## The defect formation energy, maximum shift of a host atom and outward shift of the neighbours of point defects in crystals that contain tungsten

For 12 point defects in crystals that contain tungsten, the defect formation energy, maximum shift of a host atom and outward shift of the neighbours were computed with PET-OMat-S+D3(BJ) in UPET, and the results appear in the table.

| crystal | crystal structure | defect | defect formation energy (eV) | max. shift of a host atom (Å) | mean outward shift of neighbours (Å) |
|---|---|---|---|---|---|
| WMo3S8 | Pmm2 | W-on-Mo antisite (site 3 of 3), cell of 24 atoms | 0.18 | 0.00 | 0.0 |
| W2Mo2Se3S5 | P3m1 | W-on-Mo antisite (site 1 of 2), cell of 36 atoms | 0.19 | 0.01 | 0.0 |
| WMoTeSe3 | P3m1 | Se-on-Te antisite, cell of 24 atoms | -0.75 | 0.03 | 0.0 |
| WS2 | P6_3/mmc | S vacancy, cell of 23 atoms | 3.57 | 0.04 | 0.0 |
| WMoS4 | R3m | S vacancy (site 4 of 4), cell of 23 atoms | 3.41 | 0.06 | 0.0 |
| W3MoSe7S | P3m1 | W vacancy (site 2 of 3), cell of 35 atoms | 4.28 | 0.08 | -0.1 |
| W2SeS3 | P3m1 | Se-on-W antisite (next to 6 S), cell of 24 atoms | 5.60 | 0.13 | 0.1 |
| W3MoSe4S4 | Pm | Se-on-W antisite (site 1 of 3), cell of 24 atoms | 5.05 | 0.15 | 0.1 |
| W2TeSe3 | P3m1 | Se-on-W antisite (next to 6 Se), cell of 24 atoms | 3.92 | 0.17 | 0.1 |
| WTeSe | P-6m2 | Se-on-W antisite (next to 6 Se), cell of 24 atoms | 3.57 | 0.17 | 0.1 |
| WMo3Se6S2 | Cm | Mo vacancy (site 3 of 3), cell of 23 atoms | 5.07 | 0.24 | 0.0 |
| W4TeSe7 | P3m1 | Te-on-W antisite (site 3 of 4), cell of 36 atoms | 3.78 | 0.52 | 0.3 |

Among these crystals, the Te-on-W antisite in W4TeSe7 had the largest maximum shift of a host atom, at 0.52 Å, and the W-on-Mo antisite in WMo3S8 the smallest, at 0.00 Å. Crystals with a larger maximum shift of a host atom mostly had a higher defect formation energy as well. A counterexample came from the Te-on-W antisite in W4TeSe7 and the Se-on-W antisite in W2SeS3: with 0.52 Å the maximum shift of a host atom of the Te-on-W antisite in W4TeSe7 was larger than the 0.13 Å of the Se-on-W antisite in W2SeS3, but its defect formation energy of 3.78 eV was lower than 5.60 eV. The 8 crystals that contain sulfur had a mean maximum shift of a host atom of 0.09 Å, the rest one of 0.22 Å.